Calculated volume per atom, band gap and density for crystals that contain caesium

For 10 crystals that contain caesium, the table gives the volume per atom, band gap and density as calculated in CP2K 2026.2 at the PBE level.

\begin{tabular}{lrrr}
\hline
crystal & volume per atom (Å³) & band gap (eV) & density (g/cm³) \\
\hline
CsNaAu2 (P4/mmm) & 31.633 & 0.0 & 7.216 \\
CsCu4Se3 (P4/mmm) & 22.119 & 0.0 & 5.856 \\
CsK3Cd2Hg2Sb4 (Pm) & 38.325 & 0.0 & 4.922 \\
Cs2ScInF6 (Fm-3m) & 21.379 & 4.2 & 4.191 \\
Cs4I3Br (Im-3m) & 49.189 & 3.7 & 4.187 \\
CsInTeSe (Pmm2) & 45.188 & 0.0 & 4.173 \\
Cs3FeF6 (Fm-3m) & 22.687 & 1.8 & 4.161 \\
CsSnI2Cl (P4/mmm) & 45.577 & 0.5 & 3.941 \\
Cs2PdCl6 (Fm-3m) & 33.196 & 1.4 & 3.251 \\
Cs2Cd3As2Se (P6/mmm) & 62.391 & 0.0 & 2.768 \\
\hline
\end{tabular}

For the 3 entries that contain selenium, the mean band gap comes to 0.0 eV. The other entries average 1.7 eV. In this table the band gap and the volume per atom show no clear relation.